## Formation energy, mean nearest-neighbour distance and density of crystals that contain iron

The table below lists formation energy, mean nearest-neighbour distance and density for 6 crystals that contain iron, all calculated with PET-OMat-S in UPET.

```
crystal	formation energy (eV/atom)	mean nearest-neighbour distance (Å)	density (g/cm³)
Li4Fe4SbAsP2 (I4mm)	-0.4643	2.41	4.788
VFeNiSi (I-4m2)	-0.3749	2.46	7.020
Fe3Co2 (I4/mmm)	-0.0517	2.46	8.232
Fe5Co2Pd3 (P4/mmm)	-0.0280	2.55	9.216
Fe2Co2NiRu (I4mm)	0.0623	2.51	9.255
Fe2Ni2CuPt3 (Pmmm)	-0.1524	2.63	13.764
```

Crystals with a higher density tend to have a higher formation energy as well. Compared with Fe5Co2Pd3, Fe2Ni2CuPt3 has a higher density, 13.764 g/cm³ against 9.216 g/cm³. Even so, its formation energy of -0.1524 eV/atom is lower than that of Fe5Co2Pd3, -0.0280 eV/atom. Averaged over the 3 crystals that contain cobalt, the formation energy is -0.0058 eV/atom, against -0.3305 eV/atom for the rest.